# Films with (010) faces that contain boron: computed mean nearest-neighbour distance and surface energy

Here are 15 films with (010) faces that contain boron. For each one we give the mean nearest-neighbour distance and surface energy, calculated with PET-OMat-S in UPET.

```
crystal         crystal structure    film  mean nearest-neighbour distance (Å)  surface energy (J/m²)
LiBeBO3(010)                  P-1   4.0 Å                               1.4910                    1.2
AlBN2(010)                 Pmc2_1   5.0 Å                               1.5793                    1.5
AlBPN(010)                     Cm   6.1 Å                               1.7260                    0.7
CrB4(010)                    Pnnm   5.4 Å                               1.7538                    4.0
CrFeB2(010)                Pmc2_1   8.1 Å                               1.9249                    3.1
FeNiB2(010)                  Amm2   7.1 Å                               1.9307                    2.9
FeB(010)                     Pnma   8.8 Å                               1.9364                    3.0
Mn2WB4(010)                  Immm   6.2 Å                               1.9486                    3.0
Ti2BC(010)                 P2_1/m   9.1 Å                               1.9886                    3.2
UReB4(010)                   Cmmm   4.6 Å                               2.0064                    2.5
FeNiB(010)                   Ima2   5.0 Å                               2.0081                    2.8
ScVB2(010)                 P2_1/m   9.2 Å                               2.0121                    2.5
FeCoB(010)                   Ima2  10.0 Å                               2.0383                    3.2
ThWB4(010)                   Cmmm   9.6 Å                               2.0435                    2.0
Al2In2BP5(010)                 Cm   7.7 Å                               2.2347                    0.6
```

Knowing the surface energy of a crystal in this table does not tell you much about its mean nearest-neighbour distance.